### Carbon vacancies: calculated maximum shift of a host atom and gap between filled and empty levels

For 7 carbon vacancies, the table gives the maximum shift of a host atom and gap between filled and empty levels as we calculate them with PBE, using VASP.

| crystal | crystal structure | defect | max. shift of a host atom (Å) | gap between filled and empty levels (eV) |
|---|---|---|---|---|
| SiC | I-4m2 | C vacancy, −1.2% biaxial strain in the (001) plane, cell of 31 atoms | 0.23 | 0.1 |
| Sc2SeC | R3m | C vacancy, cell of 27 atoms | 0.28 | 0.1 |
| Na2CO3 | C2/m | C vacancy, cell of 35 atoms | 0.90 | 2.9 |
| Si4SnC5 | I-4m2 | C vacancy (site 1 of 3), cell of 49 atoms | 0.09 | 0.0 |
| Si4GeC3 | I-42m | C vacancy (site 2 of 2), cell of 31 atoms | 0.24 | 0.1 |
| Si5PbC6 | P3m1 | C vacancy (site 5 of 6), cell of 35 atoms | 0.23 | 0.0 |
| Si2GeC3 | P3m1 | C vacancy (next to 3 Ge and 1 Si), cell of 23 atoms | 0.03 | 0.0 |

The maximum shift of a host atom ranges from 0.03 Å for the C vacancy in Si2GeC3 to 0.90 Å for the C vacancy in Na2CO3. In most cases, a larger gap between filled and empty levels goes with a larger maximum shift of a host atom.